### Calculated elastic constant C44, elastic constant C33 and mean nearest-neighbour distance of crystals of space group P-4m2

The elastic constant C44, elastic constant C33 and mean nearest-neighbour distance in this table rest on calculations with SevenNet-l3i5 in SevenNet and cover 15 crystals of space group P-4m2. The calculations do not produce the mean atomic mass. The formula alone determines it.

\begin{tabular}{lrrrr}
\hline
crystal & C44 (GPa) & mean atomic mass (u) & C33 (GPa) & mean nearest-neighbour distance (Å) \\
\hline
GeSnC14 & 232 & 22.47 & 427.38 & 1.6700 \\
CoNi3PdPt3 & 110 & 115.83 & 295.43 & 2.5648 \\
Nb4Ni3P8 & 56 & 53.03 & 281.16 & 2.3518 \\
MnFeNi3Pd3 & 57 & 75.77 & 195.67 & 2.5789 \\
NiPd2SiGe2 & 17 & 74.15 & 160.62 & 2.5244 \\
Zn5CuO6 & 50 & 40.54 & 145.29 & 1.9968 \\
Al4AsP3 & 53 & 34.47 & 116.87 & 2.3906 \\
In2AsN & 27 & 79.64 & 97.81 & 2.3391 \\
In2AsP & 32 & 83.88 & 81.74 & 2.6166 \\
Zn4TeSeS2 & 29 & 66.53 & 80.03 & 2.4392 \\
Ga2SbAs & 28 & 84.03 & 71.85 & 2.5567 \\
InTlAs2 & 19 & 117.26 & 57.19 & 2.7093 \\
MgHgS2 & 21 & 72.25 & 54.49 & 2.5053 \\
AlTlSb2 & 12 & 118.72 & 46.49 & 2.7664 \\
Ga4BiSb3 & 20 & 106.64 & 41.42 & 2.6963 \\
\hline
\end{tabular}

- The elastic constant C33 and the elastic constant C44 mostly rise together: a higher elastic constant C33 usually comes with a higher elastic constant C44.
- NiPd2SiGe2 runs against this trend. Its elastic constant C33 is higher than that of Zn4TeSeS2 (160.62 GPa against 80.03 GPa), yet its elastic constant C44 is lower (17 GPa against 29 GPa).
- GeSnC14 shows the highest elastic constant C44 in the table, at 232 GPa, while AlTlSb2 shows the lowest elastic constant C44, at 12 GPa.